# Table of surface energy, work function and band gap for films that contain lead

For 13 films that contain lead, the surface energy, work function and band gap were calculated with PBEsol in GPAW and are given below.

```
crystal            crystal structure    film  surface energy (J/m²)  work function (eV)  band gap (eV)
InPbTe2(110)                  P4/mmm  12.6 Å                   0.21                4.36            0.0
PbBi(110)                     P4/mmm   9.8 Å                   0.42                3.78            0.0
La2CdPd4Pb(10-10)              P-3m1  12.1 Å                   1.32                3.38            0.0
PbTe(100)                  NiAs type   6.7 Å                   0.46                4.46            0.0
SiGe2Pb(11-20)                  P3m1   6.3 Å                   0.72                4.90            0.0
Li2AgPb(110)                   F-43m   9.4 Å                   0.71                4.05            0.0
MoPb2(0001)                   P6_422  10.1 Å                   0.23                3.75            0.0
ZrHf2MoPb2(001)                 Immm  22.7 Å                   0.67                4.11            0.0
SiGePbC(11-20)                  P3m1   5.7 Å                   0.93                4.85            0.0
Si2Ge3Pb(010)                   Imm2  12.2 Å                   1.05                4.73            0.0
CdPtPb(110)             half-Heusler   9.2 Å                   0.90                4.28            0.0
Si5Pb(11-20)                    P3m1   6.0 Å                   0.93                4.72            0.0
RhPb(10-10)                   P6/mmm   6.5 Å                   1.26                4.16            0.0
```

The surface energy ranges from 0.21 J/m² for InPbTe2(110) to 1.32 J/m² for La2CdPd4Pb(10-10). No systematic dependence of the work function on the surface energy is apparent.